# Calculated band gap, mean nearest-neighbour distance and formation energy of crystals of space group I-42m

The 6 crystals of space group I-42m below are listed with their band gap, mean nearest-neighbour distance and formation energy, computed by PBE+D3 in CP2K.

| crystal | band gap (eV) | mean nearest-neighbour distance (Å) | formation energy (eV/atom) |
|---|---|---|---|
| Au2HgSiTe4 | 0.000 | 2.6437 | 0.0024 |
| Ag2HgSiTe4 | 0.000 | 2.6423 | -0.0639 |
| Li2HgSiTe4 | 0.832 | 2.6137 | -0.4454 |
| BaSn2PbO6 | 0.940 | 2.2302 | -1.7237 |
| SrSn2PbO6 | 1.064 | 2.2029 | -1.7396 |
| CaSn2PbO6 | 1.125 | 2.1867 | -1.7308 |

- The table shows a broad inverse relation between band gap and mean nearest-neighbour distance: a larger band gap usually accompanies a smaller mean nearest-neighbour distance.
- Replacing one element by the next heavier member of its group raises the mean nearest-neighbour distance each time (CaSn2PbO6 2.1867 Å, SrSn2PbO6 2.2029 Å, BaSn2PbO6 2.2302 Å).
- Extremes of mean nearest-neighbour distance: maximum 2.6437 Å (Au2HgSiTe4), minimum 2.1867 Å (CaSn2PbO6).